### Crystals that contain palladium: Fermi velocity, formation energy and volume per atom

What we had here were 13 crystals that contain palladium, and for each of them we calculated the Fermi velocity, formation energy and volume per atom with r2SCAN, using the unnamed code.

```
crystal	structure	mean Fermi velocity (×10⁵ m/s)	formation energy (eV/atom)	volume per atom (Å³)
Pd2Mo	I4/mmm	2.1	0.0806	15.1
Pd3Pt	I4/mmm	2.7	-0.0177	15.0
Pd2Pt	I4/mmm	3.0	-0.0169	15.0
NiPdW2	Pmmm	3.6	0.1618	14.2
FePd	R-3m	3.9	-0.0331	13.8
MnPd3	Cu3Au type	4.0	-0.3744	14.9
La2CuPd	P4/mmm	4.4	-0.4397	24.5
TaPd	P4/nmm	4.8	-0.3759	16.4
NiAuPdSn	P3m1	5.1	-0.0549	18.1
Ni2PdSn	Heusler	6.2	-0.1803	13.7
InPd3	I4/mmm	7.2	-0.5028	16.0
Pd2Si	I4/mmm	7.5	-0.6277	15.3
AgPd2Sn	Heusler	10.0	-0.3845	16.7
```

As a tendency rather than a strict rule, the crystals with the higher formation energies had the lower Fermi velocities. Ni2PdSn and La2CuPd were among the cases that broke the trend. With -0.1803 eV/atom, Ni2PdSn had a formation energy that was higher than the -0.4397 eV/atom of La2CuPd, and still its Fermi velocity of 6.2 ×10⁵ m/s was higher than the 4.4 ×10⁵ m/s of La2CuPd.